The elastic constant C11, volume per atom and isotopically pure lattice thermal conductivity at 300 K given here for 10 crystals of space group R3m came from PET-OMat-S+D3(BJ) calculations run in UPET 0.3.1. The mean atomic mass was worked out from the formula and was not part of the computed results.

```
crystal    C11 (GPa)  volume per atom (Å³)  mean atomic mass (u)  lattice thermal conductivity at 300 K, single isotopes (W/(m K))
ScAlIn2N4      363.5                  11.2                  44.7                                                              6.72
Zn2BeS3        132.7                  17.6                  39.3                                                             23.16
Zn3BeSeS3      134.9                  18.7                  47.5                                                             18.39
Zn2HgS3         99.4                  21.5                  71.3                                                              2.40
Zn3CdSeS3      111.4                  21.6                  60.5                                                             11.09
Ga4In3P7       127.1                  22.5                  60.0                                                             29.15
Ga4In3As7      102.7                  25.4                  82.0                                                             11.68
Ga7Sb3As4      104.4                  25.4                  82.4                                                             13.40
InSe            63.8                  29.3                  96.9                                                              6.79
In7Sb3As4       77.7                  31.3                 104.9                                                              5.33
```

At the two ends of the range of elastic constant C11 stood ScAlIn2N4 with 363.5 GPa and InSe with 63.8 GPa. Where the elastic constant C11 was higher, the mean atomic mass was mostly lower. Not every pair followed it. Ga7Sb3As4 had a higher elastic constant C11 than Zn2HgS3 (104.4 GPa against 99.4 GPa), but a mean atomic mass of 82.4 u, which was higher than the 71.3 u of Zn2HgS3.